**Films that contain gallium and their surface energy and band gap**

Here are 18 films that contain gallium, and for each one we've got the surface energy and band gap, computed with PBEsol using GPAW 26.7.0.

| crystal | crystal structure | film | surface energy (J/m²) | band gap (eV) |
|---|---|---|---|---|
| AlGa(100) | Cmmm | 10.1 Å | 0.8 | 0.00 |
| Ga2InCuO4(11-20) | P-6m2 | 7.5 Å | 1.4 | 0.00 |
| ScZrGa2(110) | Pmmm | 7.2 Å | 1.4 | 0.00 |
| ZrGaCo2(110) | Heusler | 8.5 Å | 2.0 | 0.00 |
| AlGa2BAs4(11-20) | P3m1 | 5.8 Å | 0.6 | 0.18 |
| Mn2Ga5(100) | P4/mbm | 13.0 Å | 1.4 | 0.00 |
| GaBSb2(11-20) | R3m | 4.0 Å | 0.5 | 0.89 |
| GaAgTeSe(010) | Cc | 8.6 Å | 0.3 | 1.28 |
| Al2GaAs3(100) | I-4m2 | 6.0 Å | 0.8 | 0.21 |
| LuGa3(111) | Cu3Au type | 4.8 Å | 1.2 | 0.00 |
| AlGa2Sb3(100) | Imm2 | 4.3 Å | 0.5 | 1.11 |
| SrAl2Ga2(010) | C2/m | 8.8 Å | 0.9 | 0.00 |
| GaSb(10-10) | wurtzite | 3.7 Å | 0.4 | 1.21 |
| Ga2Te3(11-20) | R-3m | 4.1 Å | 0.1 | 1.06 |
| LiGaPd2(110) | Heusler | 10.5 Å | 1.2 | 0.00 |
| Li3AlGa2O6(100) | C2/m | 8.4 Å | 2.4 | 0.00 |
| Li2GaIr(110) | F-43m | 8.4 Å | 1.2 | 0.00 |
| GaIn2(010) | Fmmm | 9.5 Å | 0.5 | 0.00 |

The highest surface energy in the table belongs to Li3AlGa2O6(100), at 2.4 J/m², and the lowest to Ga2Te3(11-20), at 0.1 J/m². Crystals with a higher surface energy mostly have a smaller band gap.

It doesn't hold for Al2GaAs3(100) compared with GaIn2(010). Its surface energy is higher (0.8 J/m² against 0.5 J/m²), yet its band gap, at 0.21 eV, is larger than that of GaIn2(010), at 0.00 eV. Averaged over the 3 crystals that contain lithium, surface energy comes to 1.6 J/m². For all the others it's 0.9 J/m².